Calculations with PBE+rVV10L in VASP supply the ionisation energy, minimum direct gap and electron affinity of 7 films with (110) faces, and these values make up the table below. All structures entered the calculations in the form obtained from an earlier relaxation with PBEsol.

| crystal | crystal structure | film | ionisation energy (eV) | minimum direct gap (eV) | electron affinity (eV) |
|---|---|---|---|---|---|
| Pb3Te2Se(110) | I4/mmm | 6.3 Å | 4.35 | 1.01 | 3.38 |
| ScN(110) | rock salt | 9.5 Å | 3.41 | 0.76 | 3.03 |
| BaTe(110) | rock salt | 12.3 Å | 3.87 | 1.18 | 2.69 |
| Pb2SeS(110) | P4/mmm | 6.0 Å | 4.33 | 1.42 | 2.92 |
| InAlN2(110) | I-42d | 6.6 Å | 5.29 | 1.29 | 4.33 |
| CoSbO4(110) | Imma | 4.2 Å | 5.73 | 0.54 | 5.20 |
| BeSe(110) | zinc blende | 7.3 Å | 6.01 | 3.09 | 3.50 |

Of the crystals in the table, CoSbO4(110) has the largest electron affinity, at 5.20 eV, and BaTe(110) the smallest, at 2.69 eV. On the whole, crystals with a higher ionisation energy also have a larger electron affinity. The tendency does not hold in every case. Compare BaTe(110) and ScN(110): the former has the higher ionisation energy (3.87 eV against 3.41 eV), but its electron affinity is smaller (2.69 eV against 3.03 eV).